## Density and minimum direct gap for a set of crystals that contain phosphorus

The table lists the density and minimum direct gap of 6 crystals that contain phosphorus, calculated with r2SCAN in GPAW. The mean atomic mass in the table is not a result of the calculations. It follows directly from the chemical formula.

```
crystal	density (g/cm³)	mean atomic mass (u)	minimum direct gap (eV)
Al2BAsP2 (I-4m2)	3.1	34	1.1
Al3As2P (Imm2)	3.3	44	2.0
Mg3Zn3P4 (P-43m)	3.4	39	1.2
B3As2P (Imm2)	4.5	36	2.1
Li3PS4 (I-42m)	1.9	23	3.2
In4As3P (I-42m)	5.4	89	0.3
```

Of all crystals listed, In4As3P has the highest density (5.4 g/cm³), while Li3PS4 has the lowest density (1.9 g/cm³). The mean atomic mass mostly increases with the density, so a higher density usually means a higher mean atomic mass. The tendency does not hold for B3As2P and Al3As2P. Although B3As2P has a higher density, 4.5 g/cm³ compared with 3.3 g/cm³, its mean atomic mass of 36 u is lower than the 44 u of Al3As2P. The atoms of Al3As2P are heavier, yet Al3As2P is the less dense of the two. They take up more room, with a volume per atom of 22.12 Å³ against 12.99 Å³ for B3As2P. Since density is the mean atomic mass divided by the volume per atom, this accounts for the difference.